## Calculated minimum direct gap and volume per atom of crystals of space group P-3m1

Using VASP 6.6.1 with r2SCAN+D4, we calculated the minimum direct gap and volume per atom of 12 crystals of space group P-3m1. The results are tabulated here. Mean atomic mass is derived from composition, not from the calculations.

```
crystal   minimum direct gap (eV)  volume per atom (Å³)  mean atomic mass (u)
La2O3                       4.362                  16.2                 65.16
SrMg2As2                    2.261                  24.8                 57.21
CaMg2As2                    2.379                  23.1                 47.71
CdH2O2                      2.629                   9.8                 29.28
CaH2O2                      4.933                  10.6                 14.82
Cd3H4O5                     1.430                  10.5                 35.10
Lu2SO2                      3.636                  15.4                 82.80
Ga2TeSe                     0.966                  27.7                 86.50
Mg3H4O5                     4.823                   8.1                 13.08
MgH2O2                      5.306                   7.8                 11.66
La2SO2                      3.612                  19.6                 68.38
LuF3                        8.640                  13.2                 57.99
```

We find the smallest volume per atom for MgH2O2, 7.8 Å³, and the largest for Ga2TeSe, 27.7 Å³. Crystals with a larger volume per atom tend to have a higher mean atomic mass as well. This does not hold for SrMg2As2 and Lu2SO2: SrMg2As2 has the larger volume per atom (24.8 Å³ against 15.4 Å³), but its mean atomic mass is lower (57.21 u against 82.80 u). Among the 5 crystals that contain hydrogen, the mean volume per atom is 9.4 Å³. For all others it is 20.0 Å³.